What follows is a table of 11 films with (001) faces. For each, the band gap and electron affinity come from calculations with HSE06@PBE, carried out in GPAW. The atomic positions and cell shapes come from an earlier relaxation with r2SCAN, a different method from the one used for the values themselves.

\begin{tabular}{lrrrr}
\hline
crystal & crystal structure & film & band gap (eV) & electron affinity (eV) \\
\hline
Na3SbS4(001) & I-43m & 17.8 Å & 3.102 & 3.79 \\
BiPO4(001) & Cmcm & 10.8 Å & 5.367 & 2.91 \\
TaAlO4(001) & P2/c & 9.8 Å & 4.884 & 3.11 \\
NaBF4(001) & Cmcm & 3.4 Å & 9.637 & 1.32 \\
PbF2(001) & Pnma & 7.6 Å & 5.713 & 1.72 \\
NaCl(001) & rock salt & 8.4 Å & 6.373 & 1.37 \\
CaMoO4(001) & I4\_1/a & 5.7 Å & 5.511 & 3.01 \\
MgHf2O5(001) & Cmcm & 5.2 Å & 4.837 & 1.86 \\
LiBr(001) & rock salt & 8.3 Å & 5.930 & 1.46 \\
BaO2(001) & I4/mmm & 6.8 Å & 4.221 & 1.49 \\
KHgSe(001) & C2/m & 21.7 Å & 1.337 & 2.29 \\
\hline
\end{tabular}

The largest band gap belongs to NaBF4(001) (9.637 eV), while KHgSe(001) has the smallest (1.337 eV). There is a general tendency in the table for a larger band gap to go along with a smaller electron affinity. Compare CaMoO4(001) and BaO2(001): the band gap is larger for CaMoO4(001) (5.511 eV, against 4.221 eV), while the electron affinity is larger (3.01 eV, against 1.49 eV). TaAlO4(001) and MgHf2O5(001) are a near match in band gap (4.884 eV and 4.837 eV) but not in electron affinity, which is 3.11 eV for TaAlO4(001) and 1.86 eV for MgHf2O5(001).